**Crystals that contain zirconium: shear modulus, Poisson's ratio and elastic constant C12**

Calculations with PET-OMat-S, carried out in UPET 0.3.1, yielded the shear modulus, Poisson's ratio and elastic constant C12 of the 13 crystals that contain zirconium shown in the table.

```
crystal,shear modulus (GPa),Poisson's ratio,C12 (GPa)
Cs2ZrPCl (P-6m2),7.35,0.354,30
ZrHfGe2O8 (P422),76.42,0.344,182
ZrTiRuN3 (P3m1),108.34,0.311,168
ZrO2 (fluorite),104.49,0.307,94
ZrAg (P4/nmm),45.06,0.302,83
ZrCuPb (P6_3/mmc),46.66,0.290,75
ZrNb2CN2 (P3m1),133.81,0.281,153
ZrAl2Cu (P4/nmm),51.48,0.275,80
Zr3TiN4 (Pm-3m),130.02,0.271,118
Zr3HfN4 (P4/mmm),130.04,0.271,201
ZrNiGe (half-Heusler),76.62,0.267,84
ZrTaC2 (P4/mmm),186.77,0.216,180
ZrTaC2 (R-3m),185.08,0.215,133
```

The elastic constant C12 ranges from 30 GPa for Cs2ZrPCl to 201 GPa for Zr3HfN4. In most cases, the shear modulus is higher where the elastic constant C12 is higher. The tendency is not followed by ZrHfGe2O8 and Zr3TiN4. Although the elastic constant C12 of ZrHfGe2O8 is higher (182 GPa against 118 GPa), its shear modulus is lower than that of Zr3TiN4 (76.42 GPa against 130.02 GPa). A further exception is formed by ZrTiRuN3 and ZrTaC2 (R-3m): ZrTiRuN3 has the higher elastic constant C12 of the two (168 GPa against 133 GPa), yet its shear modulus is lower than that of ZrTaC2 (R-3m) (108.34 GPa against 185.08 GPa). Nearly equal elastic constant C12 (182 GPa for ZrHfGe2O8, 180 GPa for ZrTaC2 (P4/mmm)) does not imply similar shear modulus here, as the values of 76.42 GPa and 186.77 GPa show.